Listed below are density of states near the Fermi level and substitution energy of 6 point defects in crystals that contain iridium. All values were calculated with r2SCAN using the unnamed plane-wave code.

| crystal | crystal structure | defect | DOS within 0.4 eV of the Fermi level (states/eV per atom) | substitution energy (eV) |
|---|---|---|---|---|
| Ti3Ir | Pm-3n | Fe-doped, cell of 32 atoms | 1.25 | 3.0 |
| ThGaIr | P-62m | Ru-doped, cell of 27 atoms | 0.60 | 1.0 |
| Al4CuIr | R-3m | Fe-doped, cell of 24 atoms | 0.38 | 2.8 |
| LaIrSi3 | I4mm | Pd-doped, cell of 25 atoms | 0.30 | 0.9 |
| Al3Ir | P6_3/mmc | Cu-doped, cell of 48 atoms | 0.28 | -0.3 |
| IrGe4 | P3_121 | As-doped, cell of 30 atoms | 0.19 | -0.2 |

At the ends of the substitution energy range stand Cu-doped Al3Ir, with -0.3 eV, and Fe-doped Ti3Ir, with 3.0 eV. Crystals with a higher substitution energy mostly have a higher density of states near the Fermi level as well. Fe-doped Al4CuIr and Ru-doped ThGaIr go against this tendency. The substitution energy of Fe-doped Al4CuIr is 2.8 eV and that of Ru-doped ThGaIr is 1.0 eV, but the density of states near the Fermi level of Fe-doped Al4CuIr, 0.38 states/eV per atom, is lower than that of Ru-doped ThGaIr, 0.60 states/eV per atom.